Density of states near the Fermi level and degree of spin polarisation near the Fermi level of crystals of space group P4/mmm that contain oxygen

In this exercise we look at 11 crystals of space group P4/mmm that contain oxygen. Their density of states near the Fermi level and degree of spin polarisation near the Fermi level were calculated with SCAN, using VASP, and are listed in the table. The crystal structures were relaxed beforehand with PBE, a different method from the one used for these values.

| crystal | DOS within 0.2 eV of the Fermi level (states/eV per atom) | degree of spin polarisation (%) |
|---|---|---|
| Ca2TiCrO6 | 0.33 | 100.0 |
| LaV2AgO6 | 0.24 | 99.8 |
| TiCrPb2O6 | 0.29 | 99.8 |
| Sm2TiAlO6 | 0.86 | 98.1 |
| Sr2RuSnO6 | 0.19 | 93.6 |
| MnCdO2 | 0.05 | 87.6 |
| Ba2MnNiO6 | 0.70 | 67.8 |
| BaHfFe2O6 | 0.44 | 62.0 |
| TiTaPb2O6 | 0.28 | 50.8 |
| Ba2FeNiO6 | 0.56 | 40.5 |
| La2ScFeO6 | 0.12 | 35.2 |

In this table, no clear link between the density of states near the Fermi level and the degree of spin polarisation near the Fermi level can be seen. Sm2TiAlO6 has the highest density of states near the Fermi level in the table, 0.86 states/eV per atom, and MnCdO2 the lowest, 0.05 states/eV per atom.

These results say nothing about whether every crystal listed can actually be made. Some are known only on paper.